**Data for crystals that contain iron: degree of spin polarisation near the Fermi level, maximum atomic spin moment and density of states near the Fermi level**

Calculations with PBE in SIESTA were performed for 16 crystals that contain iron, and the resulting degree of spin polarisation near the Fermi level, maximum atomic spin moment and density of states near the Fermi level are collected in the table below. The structures used here were obtained beforehand by relaxation with PBEsol. The mean atomic mass is determined by the formula alone and does not come from the calculations.

```
crystal,degree of spin polarisation (%),max. spin moment of an atom (μB),mean atomic mass (u),DOS within 0.2 eV of the Fermi level (states/eV per atom)
FePdB2 (Imma),52.1,1.028,46.0,0.46
FeGe2 (I4/mcm),17.2,1.307,67.0,0.45
VFeO4 (Cmmm),70.2,1.453,28.5,0.67
FeCoNi (Imm2),71.6,2.538,57.8,1.07
Fe5CoNi4 (P2/m),46.0,2.631,57.3,0.73
Fe5Co4Ni (P4/mmm),67.7,2.733,57.4,0.85
FeNi3 (I4/mmm),67.6,2.743,58.0,0.97
Sr2FeCoO6 (P4/mmm),55.2,2.787,38.6,0.35
Fe3CoPd2 (P3m1),65.1,2.813,73.2,1.03
FeCoNi6 (Fm-3m),76.3,2.903,58.4,1.15
Sr2MnFeO6 (P4/mmm),30.8,2.915,38.2,0.21
Fe2Ni2Pd3Pt (Amm2),60.1,3.231,92.9,0.74
MnFeNi6 (P4/mmm),37.0,3.313,57.9,0.69
La2TiFeO6 (R-3),100.0,3.601,47.8,0.32
Li2FeCoO4 (P2/m),5.6,3.816,24.1,0.23
FeBO3 (R-3c),13.6,4.105,22.9,0.35
```

FeCoNi6 is found to have the highest density of states near the Fermi level in the table (1.15 states/eV per atom), while Sr2MnFeO6 has the lowest (0.21 states/eV per atom). Crystals with a higher mean atomic mass mostly have a higher density of states near the Fermi level as well. This does not hold for FeGe2 and Fe5Co4Ni. The mean atomic mass of FeGe2 is higher (67.0 u against 57.4 u), but its density of states near the Fermi level is lower (0.45 states/eV per atom against 0.85 states/eV per atom). Similarly, the tendency is not reproduced in the comparison of Fe2Ni2Pd3Pt with FeCoNi. Of the two, Fe2Ni2Pd3Pt has the higher mean atomic mass (92.9 u, compared with 57.8 u for FeCoNi), while its density of states near the Fermi level (0.74 states/eV per atom) is lower than that of FeCoNi (1.07 states/eV per atom). Taken together, the 6 crystals that contain oxygen give a mean density of states near the Fermi level of 0.35 states/eV per atom, the remaining ones a mean of 0.81 states/eV per atom. Although the mean atomic mass of FeCoNi6 (58.4 u) is close to that of MnFeNi6 (57.9 u), their density of states near the Fermi level differs clearly: 1.15 states/eV per atom against 0.69 states/eV per atom.